Below are calculated lattice parameter a, formation energy and density for 9 crystals of space group I4/mcm that contain germanium. The values come from PET-OMAD-S calculations run in UPET. The mean atomic mass follows directly from the composition and is not a calculated quantity.

| crystal | mean atomic mass (u) | a (Å) | formation energy (eV/atom) | density (g/cm³) |
|---|---|---|---|---|
| W5Ge3 | 142.14 | 9.791 | 0.135 | 15.757 |
| Mo5Ge3 | 87.20 | 9.790 | -0.175 | 9.805 |
| Mg5Ge3H | 37.82 | 6.889 | -0.218 | 3.615 |
| V5Ge3 | 59.08 | 9.465 | -0.440 | 7.333 |
| Ba5Ge3H | 100.62 | 8.490 | -0.527 | 5.209 |
| La3In4Ge | 118.58 | 8.556 | -0.575 | 7.211 |
| Sr5Ge3H | 73.00 | 8.068 | -0.595 | 4.356 |
| Ca5Ge3H | 46.59 | 7.652 | -0.675 | 3.330 |
| Hf2Ge | 143.20 | 6.562 | -0.720 | 12.623 |

- The lattice parameter a ranges from 6.562 Å for Hf2Ge to 9.791 Å for W5Ge3.
- Where the lattice parameter a is larger, the formation energy is usually higher too.
- La3In4Ge and Mg5Ge3H do not follow this: La3In4Ge has the larger lattice parameter a (8.556 Å against 6.889 Å), but its formation energy is lower (-0.575 eV/atom against -0.218 eV/atom).
- Averaged over the 4 crystals that contain hydrogen, the lattice parameter a is 7.775 Å, against 8.833 Å for the rest.
- Within one group, the lattice parameter a rises with each heavier member of the series Mg5Ge3H 6.889 Å, Ca5Ge3H 7.652 Å, Sr5Ge3H 8.068 Å, Ba5Ge3H 8.490 Å.